Below are the lattice parameter a, density and formation energy of 8 crystals of space group Fm-3m. They were calculated with optB86b-vdW. The program was VASP 6.6.1. Mean atomic mass comes directly from the formula. The calculations do not produce it.

```
crystal      a (Å)  mean atomic mass (u)  density (g/cm³)  formation energy (eV/atom)
TiSnCl6    10.2457                 47.41            2.342                     -1.4027
Ba2AlRuO6   7.8961                 49.87            6.728                     -2.5446
AlRu7       7.5808                 91.81           11.198                      0.0318
AlPt7       7.8581                174.07           19.062                     -0.3358
Ba2TlRuO6   8.3512                 67.61            7.710                     -1.9020
AlRh7       7.5970                 93.42           11.321                     -0.2640
TiSnF6      8.5295                 35.07            3.003                     -3.0623
TiSnBr6    10.8306                 80.75            3.377                     -1.1373
```

The largest lattice parameter a belongs to TiSnBr6. The smallest lattice parameter a belongs to AlRu7. In most cases, the crystal with the higher density has the smaller lattice parameter a. AlPt7 and AlRu7 form an exception. AlPt7 has the higher density of the two, with 19.062 g/cm³ against 11.198 g/cm³. Its lattice parameter a, however, is larger, with 7.8581 Å against 7.5808 Å. Consider the 3 crystals that contain titanium. Their lattice parameter a has a mean of 9.8686 Å. The other crystals have a mean lattice parameter a of 7.8566 Å. In the series TiSnF6 8.5295 Å, TiSnCl6 10.2457 Å, TiSnBr6 10.8306 Å, one element is replaced by the next one down its group. The lattice parameter a increases with each step.